Change in volume per atom, distance to the site's neighbours and density of states near the Fermi level in point defects in crystals that contain oxygen

Below are 7 point defects in crystals that contain oxygen. For each, the change in volume per atom, distance to the site's neighbours and density of states near the Fermi level are given. The values come from PBEsol calculations in VASP 6.6.1.

```
crystal    crystal structure                      defect  change in volume (%)  mean distance to neighbours (Å)  DOS within 0.4 eV of the Fermi level (states/eV per atom)
ReWO6                 P4/mbm  Nb-doped, cell of 32 atoms                   0.5                           1.9560                                                        0.1
HfNbO4                 P-4m2  La-doped, cell of 24 atoms                   9.6                           2.4536                                                        0.2
Sr2RuSnO6               I4/m  Pb-doped, cell of 40 atoms                   2.0                           2.2133                                                        0.3
RhIrO4                Pmn2_1                     12.5% N                   0.3                           1.9039                                                        0.4
IrO2                    Pa-3                     6.25% F                   1.0                           2.0794                                                        0.6
ZnCuO2                  P3m1                    11.1% Ga                   0.3                           1.8665                                                        0.7
Zr4Pd2O                Fd-3m   F-doped, cell of 28 atoms                   0.9                           2.4086                                                        1.0
```

As a rule, the change in volume per atom is larger where the distance to the site's neighbours is larger. The rule is not strict. An exception: F-doped Zr4Pd2O has a larger distance to the site's neighbours than Pb-doped Sr2RuSnO6 (2.4086 Å against 2.2133 Å). Its change in volume per atom is smaller all the same (0.9 % against 2.0 %).